Crystals of space group C2/m, calculated Debye temperature and bulk modulus

The table below lists the Debye temperature and bulk modulus of 13 crystals of space group C2/m, calculated with MACE-MPA-0 in MACE 0.3.16. The mean atomic mass was not a result of the calculations. It follows from the formula.

```json
[
  {"crystal": "Cd2GeSn2O8", "mean atomic mass (u)": 51.0, "elastic Debye temperature (K)": 340, "bulk modulus (GPa)": 109.7},
  {"crystal": "ZrTa2N3", "mean atomic mass (u)": 82.5, "elastic Debye temperature (K)": 349, "bulk modulus (GPa)": 303.8},
  {"crystal": "Ba2LaNbO6", "mean atomic mass (u)": 60.2, "elastic Debye temperature (K)": 351, "bulk modulus (GPa)": 118.8},
  {"crystal": "La2AlNiO6", "mean atomic mass (u)": 45.9, "elastic Debye temperature (K)": 395, "bulk modulus (GPa)": 146.6},
  {"crystal": "Ba2ZrRuO6", "mean atomic mass (u)": 56.3, "elastic Debye temperature (K)": 415, "bulk modulus (GPa)": 129.3},
  {"crystal": "NbMo7", "mean atomic mass (u)": 95.6, "elastic Debye temperature (K)": 439, "bulk modulus (GPa)": 303.0},
  {"crystal": "Si5Ge", "mean atomic mass (u)": 35.5, "elastic Debye temperature (K)": 492, "bulk modulus (GPa)": 83.4},
  {"crystal": "Nb3CrN4", "mean atomic mass (u)": 48.3, "elastic Debye temperature (K)": 512, "bulk modulus (GPa)": 259.7},
  {"crystal": "ZrHfN2", "mean atomic mass (u)": 74.4, "elastic Debye temperature (K)": 515, "bulk modulus (GPa)": 262.9},
  {"crystal": "Na3Y2ScO6", "mean atomic mass (u)": 32.3, "elastic Debye temperature (K)": 517, "bulk modulus (GPa)": 88.7},
  {"crystal": "Mg3Zn2O5", "mean atomic mass (u)": 28.4, "elastic Debye temperature (K)": 660, "bulk modulus (GPa)": 159.0},
  {"crystal": "Sc5GaN6", "mean atomic mass (u)": 31.5, "elastic Debye temperature (K)": 787, "bulk modulus (GPa)": 196.8},
  {"crystal": "Ti6CN5", "mean atomic mass (u)": 30.8, "elastic Debye temperature (K)": 923, "bulk modulus (GPa)": 266.3}
]
```

On the whole, the Debye temperature tended to be lower where the mean atomic mass was higher. An exception to this was found in NbMo7 compared with Cd2GeSn2O8: 95.6 u against 51.0 u for the mean atomic mass, which is higher for NbMo7, but 439 K against 340 K for the Debye temperature, which is higher for NbMo7. The trend also failed for ZrHfN2 and La2AlNiO6. Although ZrHfN2 had a higher mean atomic mass than La2AlNiO6 (74.4 u vs. 45.9 u), the Debye temperature of ZrHfN2 (515 K) was higher than that of La2AlNiO6 (395 K). For the 5 crystals that contain nitrogen, the mean Debye temperature came to 617 K, compared with 451 K for the others. The highest Debye temperature in the table was found for Ti6CN5, at 923 K. The lowest Debye temperature was that of Cd2GeSn2O8, at 340 K.